**Log entry, crystals of space group P-6m2 that contain tin: net spin moments per atom**

For this entry we calculated the net spin moments per atom of 11 crystals of space group P-6m2 that contain tin, using PBE as implemented in GPAW. The atomic positions and cell shapes used here were obtained earlier with PBEsol. The mean atomic mass column is taken from the formula, not from any of the runs.

```
crystal      net moment per atom (μB)  mean atomic mass (u)
ZnCr4SnC2                       0.136                  52.0
V3Mn3Sn2                        0.447                  69.4
Co3Au3Sn2                       0.413                 125.6
Ta3Mn3Sn2                       0.614                 118.1
Mn2SiSn                         0.916                  64.2
Fe6Si2GeSn3                     0.652                  68.3
Fe6SnBi                         1.793                  82.8
V3Mn3SnPb                       0.332                  80.4
Mn3Fe3Sn2                       1.378                  71.2
Fe2SnPb                         0.953                 109.4
Fe12SnPbBi2                     1.816                  88.4
```

Of all the entries, Fe12SnPbBi2 has the largest net spin moment per atom, at 1.816 μB, and ZnCr4SnC2 has the smallest, at 0.136 μB. Plotting the net spin moment per atom against the mean atomic mass for this set gives no clear pattern. The 5 crystals that contain iron have a mean net spin moment per atom of 1.318 μB. The others average 0.476 μB.